For 6 crystals of four elements we calculated the minimum direct gap, electronic permittivity, birefringence and mean nearest-neighbour distance with PBEsol in VASP 6.6.1. The values are set out in the following table.

```
crystal    structure  minimum direct gap (eV)  electronic relative permittivity  birefringence, extraordinary less ordinary index  mean nearest-neighbour distance (Å)
K3Mo2ClO7   P6_3/mmc                    3.317                               3.0                                              0.05                                 2.12
K2TaSbO6       Fm-3m                    2.589                               4.6                                              0.00                                 2.15
ZnCdGe2O6         R3                    2.041                               4.6                                             -0.03                                 1.93
SrMgTi2O6       P4mm                    2.291                               5.0                                             -0.10                                 1.95
ZrTiCd2O6         R3                    2.392                               5.7                                             -0.08                                 2.03
HfTiGe2O6       I4mm                    2.541                               6.2                                             -0.09                                 1.96
```

For mean nearest-neighbour distance, the extremes are K2TaSbO6 at 2.15 Å and ZnCdGe2O6 at 1.93 Å, the former being the largest and the latter the smallest in the table. Crystals whose mean nearest-neighbour distance is larger mostly show a larger minimum direct gap as well. This does not hold for every pair. K2TaSbO6 has the larger mean nearest-neighbour distance (2.15 Å against 2.12 Å for K3Mo2ClO7), yet its minimum direct gap is smaller: 2.589 eV against 3.317 eV.